Calculated effective hole masses of crystals that contain magnesium

Below are effective hole masses of 11 crystals that contain magnesium, calculated with LDA using VASP. Geometries come from a prior relaxation with r2SCAN. The mean atomic mass follows directly from each formula and is not a result of the calculations.

| crystal | hole mass (mₑ) | mean atomic mass (u) |
|---|---|---|
| MgCd2HgSe4 (Cm) | 0.18 | 96 |
| MgCdSeS (Pmm2) | 0.37 | 62 |
| Mg2GeSnP4 (I-4) | 0.28 | 45 |
| MgZn2C3N6 (C2/m) | 0.86 | 23 |
| MgCd7Se8 (P3m1) | 0.18 | 90 |
| Mg6Se5S (P-62m) | 0.42 | 48 |
| Mg2BiSb3O12 (Cmm2) | 1.51 | 45 |
| Mg6SeS5 (P-62m) | 0.53 | 32 |
| Mg4SiGeO8 (P3m1) | 3.70 | 23 |
| Mg2SiGeO6 (R3) | 2.12 | 25 |
| Ba2MgGe2O7 (P-42_1m) | 7.51 | 46 |

- As a rule, the entries with a larger effective hole mass are those with a lower mean atomic mass.
- Compare Ba2MgGe2O7 with MgZn2C3N6. Ba2MgGe2O7 has the larger effective hole mass, 7.51 mₑ against 0.86 mₑ, and still its mean atomic mass of 46 u is higher than the 23 u of MgZn2C3N6.
- The mean effective hole mass is 3.71 mₑ among the 4 crystals that contain oxygen and 0.40 mₑ among the others.